We calculated the mean nearest-neighbour distance, surface energy and work function of 9 films with (001) faces with PW91, using SIESTA, and collected the results in this table.

\begin{tabular}{lrrrrr}
\hline
crystal & crystal structure & film & mean nearest-neighbour distance (Å) & surface energy (J/m²) & work function (eV) \\
\hline
WMo2(001) & Fmmm & 20.0 Å & 2.7140 & 2.918 & 4.149 \\
TiW4(001) & C2/m & 8.2 Å & 2.6145 & 3.849 & 3.562 \\
ZrNi(001) & Cmcm & 10.2 Å & 2.5873 & 2.082 & 3.357 \\
Cu(001) & fcc & 8.9 Å & 2.5335 & 1.757 & 4.326 \\
NiCu2(001) & I4/mmm & 10.6 Å & 2.4954 & 1.846 & 4.482 \\
PtSi(001) & Pnma & 6.0 Å & 2.4336 & 1.512 & 4.662 \\
NiSi(001) & P2\_13 & 6.7 Å & 2.3319 & 0.989 & 4.540 \\
Cr3S4(001) & C2/m & 16.2 Å & 2.3303 & 1.412 & 5.056 \\
OsO2(001) & rutile & 9.6 Å & 1.9230 & 2.055 & 3.923 \\
\hline
\end{tabular}

In most cases, the crystals with a larger mean nearest-neighbour distance also show a higher surface energy. PtSi(001) and OsO2(001) go against the trend. With 2.4336 Å against 1.9230 Å, PtSi(001) has the larger mean nearest-neighbour distance, yet its surface energy of 1.512 J/m² is lower than the 2.055 J/m² of OsO2(001). The mean nearest-neighbour distance ranges from 1.9230 Å for OsO2(001) up to 2.7140 Å for WMo2(001).